**Computed band gap, density of states near the Fermi level and surface energy across films that contain oxygen**

For 11 films that contain oxygen I computed the band gap, density of states near the Fermi level and surface energy with LDA in GPAW, and the results are collected in the table below.

```json
[
  {"crystal": "VRuO4(010)", "crystal structure": "Cmmm", "film": "9.9 Å", "band gap (eV)": 0.0, "DOS within 0.2 eV of the Fermi level (states/eV per atom)": 0.68, "surface energy (J/m²)": 1.2},
  {"crystal": "CoPdO2(11-20)", "crystal structure": "R-3m", "film": "5.6 Å", "band gap (eV)": 0.0, "DOS within 0.2 eV of the Fermi level (states/eV per atom)": 0.69, "surface energy (J/m²)": 2.0},
  {"crystal": "VO2(100)", "crystal structure": "P4_2/mnm", "film": "11.3 Å", "band gap (eV)": 0.0, "DOS within 0.2 eV of the Fermi level (states/eV per atom)": 0.65, "surface energy (J/m²)": 0.9},
  {"crystal": "BaSrCuO3(010)", "crystal structure": "Imm2", "film": "4.0 Å", "band gap (eV)": 0.0, "DOS within 0.2 eV of the Fermi level (states/eV per atom)": 0.71, "surface energy (J/m²)": 0.9},
  {"crystal": "Bi2TeO2(100)", "crystal structure": "I4/mmm", "film": "5.9 Å", "band gap (eV)": 0.0, "DOS within 0.2 eV of the Fermi level (states/eV per atom)": 0.20, "surface energy (J/m²)": 0.9},
  {"crystal": "TiNbO4(100)", "crystal structure": "Cmmm", "film": "13.1 Å", "band gap (eV)": 0.0, "DOS within 0.2 eV of the Fermi level (states/eV per atom)": 0.50, "surface energy (J/m²)": 1.0},
  {"crystal": "YTiO3(001)", "crystal structure": "Pnma", "film": "7.8 Å", "band gap (eV)": 0.0, "DOS within 0.2 eV of the Fermi level (states/eV per atom)": 0.61, "surface energy (J/m²)": 1.6},
  {"crystal": "TiO(010)", "crystal structure": "C2/m", "film": "8.2 Å", "band gap (eV)": 0.0, "DOS within 0.2 eV of the Fermi level (states/eV per atom)": 0.41, "surface energy (J/m²)": 1.6},
  {"crystal": "CuO(101)", "crystal structure": "P4_2/mmc", "film": "5.0 Å", "band gap (eV)": 0.0, "DOS within 0.2 eV of the Fermi level (states/eV per atom)": 0.63, "surface energy (J/m²)": 0.8},
  {"crystal": "WO2(100)", "crystal structure": "rutile", "film": "4.9 Å", "band gap (eV)": 0.0, "DOS within 0.2 eV of the Fermi level (states/eV per atom)": 0.52, "surface energy (J/m²)": 2.3},
  {"crystal": "VWO4(010)", "crystal structure": "Cmmm", "film": "6.7 Å", "band gap (eV)": 0.0, "DOS within 0.2 eV of the Fermi level (states/eV per atom)": 0.62, "surface energy (J/m²)": 1.1}
]
```

Looking at the surface energy, the extremes are WO2(100) at 2.3 J/m² and CuO(101) at 0.8 J/m². Sorting by density of states near the Fermi level tells little about the surface energy here, as the two do not appear to be related. VRuO4(010) and CoPdO2(11-20) have nearly the same density of states near the Fermi level (0.68 states/eV per atom and 0.69 states/eV per atom), yet their surface energy differs clearly, at 1.2 J/m² and 2.0 J/m².